**Computed maximum gap near the Fermi level and distance to the site's neighbours of selected platinum-doped crystals**

The maximum gap near the Fermi level and distance to the site's neighbours in this table were calculated for 13 platinum-doped crystals with r2SCAN. The calculations were run in the unnamed code.

| crystal | crystal structure | defect | max. gap near the Fermi level (eV) | mean distance to neighbours (Å) |
|---|---|---|---|---|
| GeO2 | P4_2/mnm | Pt-doped, cell of 24 atoms | 2.147 | 1.978 |
| SrTiO3 | I4/mcm | Pt-doped, cell of 40 atoms | 2.140 | 1.991 |
| AlCuO2 | P6_3/mmc | Pt-doped, cell of 32 atoms | 1.305 | 1.994 |
| PbTiO3 | P4mm | Pt-doped, cell of 30 atoms | 2.293 | 1.997 |
| ZrO2 | P4_2/nmc | Pt-doped, cell of 48 atoms | 2.700 | 2.011 |
| GaN | zinc blende | Pt-doped, cell of 54 atoms | 0.680 | 2.100 |
| Hf3N4 | I-43d | Pt-doped, cell of 28 atoms | 0.847 | 2.349 |
| CdSiP2 | I-42d | Pt-doped, cell of 40 atoms | 0.636 | 2.362 |
| ZnS | wurtzite | Pt-doped, cell of 36 atoms | 1.267 | 2.390 |
| CuSbS2 | Pnma | Pt-doped, cell of 32 atoms | 0.545 | 2.483 |
| ZnSe | wurtzite | Pt-doped, cell of 36 atoms | 0.665 | 2.503 |
| ZnTe | zinc blende | Pt-doped, cell of 32 atoms | 1.064 | 2.620 |
| Zr3Ni3Sb4 | I-43d | Pt-doped, cell of 40 atoms | 0.502 | 2.751 |

The distance to the site's neighbours is largest for Pt-doped Zr3Ni3Sb4 and smallest for Pt-doped GeO2, with values of 2.751 Å and 1.978 Å. Crystals with a larger maximum gap near the Fermi level mostly have a smaller distance to the site's neighbours. Not every pair follows the pattern. For Pt-doped ZnTe and Pt-doped CdSiP2, the maximum gaps near the Fermi level are 1.064 eV and 0.636 eV, so Pt-doped ZnTe has the larger maximum gap near the Fermi level, yet the distances to the site's neighbours are 2.620 Å and 2.362 Å, and the distance to the site's neighbours of Pt-doped ZnTe is the larger one. A further case of this kind is Pt-doped ZrO2 compared with Pt-doped SrTiO3. Although Pt-doped ZrO2 has the larger maximum gap near the Fermi level of the two, at 2.700 eV against 2.140 eV, its distance to the site's neighbours is larger, at 2.011 Å against 1.991 Å. Among the 5 crystals that contain oxygen, the distance to the site's neighbours averages 1.994 Å, while the others average 2.445 Å.